For 18 tin-doped crystals, substitution energy, change in volume per atom and distance to the site's neighbours were computed with UPET 0.3.1 at the PET-MAD-S 1.6 level and are collected below.

| crystal | crystal structure | defect | substitution energy (eV) | change in volume (%) | mean distance to neighbours (Å) |
|---|---|---|---|---|---|
| AlCu | R-3m | Sn-doped, cell of 32 atoms | 1.122 | 2.59 | 2.79 |
| Al2SbAs | P-4m2 | Sn-doped, cell of 32 atoms | 2.071 | 1.63 | 2.64 |
| AlPd | P2_13 | Sn-doped, cell of 32 atoms | 1.231 | 1.78 | 2.69 |
| AlGa2SbAs2 | P3m1 | Sn-doped, cell of 24 atoms | 1.154 | 2.26 | 2.69 |
| Zr3HfN4 | R-3m | Sn-doped, cell of 32 atoms | 6.012 | 0.82 | 2.30 |
| Mg2Ge | antifluorite | Sn-doped, cell of 48 atoms | 0.440 | 1.18 | 2.85 |
| Au5Sb | R32 | Sn-doped, cell of 24 atoms | −0.514 | −0.47 | 2.97 |
| Cu | fcc | Sn-doped, cell of 27 atoms | 0.589 | 3.67 | 2.63 |
| Sc3In2N5 | C2/m | Sn-doped, cell of 30 atoms | 4.877 | 0.57 | 2.23 |
| Si7Ge3 | C2 | Sn-doped, cell of 30 atoms | 0.541 | 1.69 | 2.55 |
| Si5Ge3C2 | Cm | Sn-doped, cell of 30 atoms | 1.414 | 1.79 | 2.46 |
| InAlSb2 | P-4m2 | Sn-doped, cell of 32 atoms | 0.992 | 0.13 | 2.71 |
| Y2ScInN4 | I-4m2 | Sn-doped, cell of 32 atoms | 0.346 | −0.07 | 2.31 |
| GaInTe2 | R-3m | Sn-doped, cell of 28 atoms | 0.074 | 2.08 | 3.10 |
| Al3Ni2 | P-3m1 | Sn-doped, cell of 30 atoms | 0.845 | 1.44 | 2.74 |
| GaSb | zinc blende | Sn-doped, cell of 32 atoms | 0.739 | 0.00 | 2.60 |
| SiGe | Iba2 | Sn-doped, cell of 32 atoms | 0.337 | 1.57 | 2.60 |
| Zr3NbC4 | R-3m | Sn-doped, cell of 32 atoms | 4.368 | 1.13 | 2.34 |

- Changes in volume per atom range from −0.47 % for Sn-doped Au5Sb to 3.67 % for Sn-doped Cu.
- The tabulated values show no consistent link between change in volume per atom and distance to the site's neighbours.
- A mean change in volume per atom of 0.44 % is found for the 3 crystals that contain nitrogen. The remaining crystals average 1.50 %.

All defects are neutral, and their energies refer to atoms exchanged with the pure elements.